The table lists the defect formation energy, maximum shift of a host atom and outward shift of the neighbours of 11 point defects in crystals that contain zirconium. All values were calculated with PET-OMat-S in UPET.

| crystal | crystal structure | defect | defect formation energy (eV) | max. shift of a host atom (Å) | mean outward shift of neighbours (Å) |
|---|---|---|---|---|---|
| ZrHf7CN7 | Cm | N vacancy (site 1 of 7), cell of 31 atoms | 3.30 | 0.07 | 0.040 |
| Zr2CS | P6_3/mmc | C vacancy, cell of 31 atoms | 2.58 | 0.08 | 0.076 |
| Zr2CN | P4/mmm | N vacancy, cell of 31 atoms | 3.53 | 0.08 | 0.077 |
| Ba3ZrTi2O9 | Amm2 | Ba vacancy (site 1 of 2), cell of 29 atoms | 8.34 | 0.10 | 0.053 |
| ZrTiN | Pmn2_1 | N vacancy, cell of 23 atoms | 4.09 | 0.11 | 0.051 |
| ZrTiH2 | Pmmm | Zr-on-Ti antisite, cell of 32 atoms | -0.10 | 0.11 | 0.107 |
| ZrAl3 | I4/mmm | Zr vacancy, cell of 31 atoms | 2.51 | 0.13 | -0.059 |
| ZrTi3Si4 | Cmc2_1 | Zr vacancy, cell of 31 atoms | 3.25 | 0.19 | -0.133 |
| Zr3GeO8 | I-42m | Zr vacancy (4-fold site), cell of 23 atoms | 16.08 | 0.30 | 0.037 |
| Ba3ZrSn2O9 | P4/mmm | Zr-on-Ba antisite (site 1 of 2), cell of 30 atoms | 1.47 | 1.12 | -0.132 |
| Zr2Ta3 | R-3m | Ta vacancy (14-fold site), cell of 34 atoms | 1.67 | 1.42 | -0.145 |

In most cases, a larger maximum shift of a host atom goes with a smaller outward shift of the neighbours. Exceptions may occur. The Zr-on-Ti antisite in ZrTiH2 is an exception. Its maximum shift of a host atom is larger than that of the N vacancy in ZrHf7CN7 (0.11 Å against 0.07 Å). Yet its outward shift of the neighbours, 0.107 Å, is larger than that of the N vacancy in ZrHf7CN7, 0.040 Å. Only neutral defects are treated here. Their energies assume that atoms are exchanged with the pure elements.